**Calculated volume per atom and density for a set of crystals that contain platinum**

The table below lists the volume per atom and density of 15 crystals that contain platinum. All values were calculated with PBE in VASP.

| crystal | structure | volume per atom (Å³) | density (g/cm³) |
|---|---|---|---|
| NiPtSiGe | Pmc2_1 | 14.585 | 10.090 |
| SrPdPt | Imma | 20.569 | 10.472 |
| MnNi5Pt6 | P4/mmm | 13.639 | 15.411 |
| PtTe | NiAs type | 22.288 | 12.021 |
| PtS | P4_2/mmc | 19.024 | 9.913 |
| K2PtH6 | Fm-3m | 15.394 | 3.348 |
| YPt2Sn2 | I4/mmm | 22.853 | 10.412 |
| Tl2Pt | I4/mcm | 23.407 | 14.279 |
| SrPtAs | P6_3/mmc | 24.281 | 8.152 |
| Zn3GaPt3Sn | Amm2 | 16.226 | 12.406 |
| LaPt2Si2 | P4/nmm | 18.486 | 10.514 |
| Fe2Ni2PdPt | P2/m | 13.025 | 11.274 |
| BaPtF6 | R-3 | 18.265 | 5.073 |
| Zn3Pt4Ge3 | P2/m | 17.007 | 11.662 |
| Al4CuPt | I422 | 15.662 | 6.478 |

Of all the entries, SrPtAs shows the largest volume per atom (24.281 Å³), while Fe2Ni2PdPt shows the smallest volume per atom (13.025 Å³). No evident connection between the volume per atom and the density can be discerned in these data. The density of a crystal equals its mean atomic mass divided by its volume per atom. With the mass in u and the volume in Å³, multiplication by 1.6605 gives the density in g/cm³. On average, the volume per atom is 13.750 Å³ for the 3 crystals that contain nickel and 19.455 Å³ for the others.